## Band gap, density and volume per atom across crystals of space group Fm-3m that contain antimony

Using GPAW with SCAN, we computed the band gap, density and volume per atom of 6 crystals of space group Fm-3m that contain antimony. The table summarizes the results. The mean atomic mass is not a calculated result but follows from the formula.

\begin{tabular}{lrrrr}
\hline
crystal & mean atomic mass (u) & band gap (eV) & density (g/cm³) & volume per atom (Å³) \\
\hline
Ba3Sb & 133.4 & 0.00 & 5.325 & 41.61 \\
Cu3Sb & 78.1 & 0.00 & 8.939 & 14.51 \\
Rb3Sb & 94.5 & 1.00 & 3.677 & 42.70 \\
Li3Sb & 35.6 & 1.02 & 3.377 & 17.53 \\
Na3Sb & 47.7 & 1.02 & 3.072 & 25.77 \\
K3Sb & 59.8 & 1.33 & 2.680 & 37.03 \\
\hline
\end{tabular}

Broadly, a higher density goes with a smaller band gap in this set.